Table of density of states near the Fermi level, energy above the bulk and work function for single layers

This table collects calculated density of states near the Fermi level, energy above the bulk and work function for 11 single layers. The method throughout is vdW-DF-cx, and the program is SIESTA.

```
crystal,DOS within 0.2 eV of the Fermi level (states/eV per atom),energy above the bulk (J/m²),work function (eV)
TaIN,0.491,0.47,3.812
La2TeI2,0.475,0.28,3.845
YCBr,0.263,0.25,4.666
HfTaSe4,0.378,0.39,4.999
In2Te3,0.392,0.43,5.436
NbMoSe4,0.662,0.46,5.587
Nb2PdS6,0.160,0.44,5.713
VWMoS6,0.447,0.53,5.801
VSnS4,0.431,0.45,5.869
CoO2,0.840,0.53,7.707
AgSiF6,0.663,0.56,8.660
```

Among these crystals the work function is largest for AgSiF6 and smallest for TaIN, with values of 8.660 eV and 3.812 eV. The energy above the bulk and the work function tend to go together here. Where the energy above the bulk is higher, the work function is mostly larger as well. One exception is TaIN. Its energy above the bulk is higher than that of In2Te3 (0.47 J/m² against 0.43 J/m²), yet its work function is smaller (3.812 eV against 5.436 eV).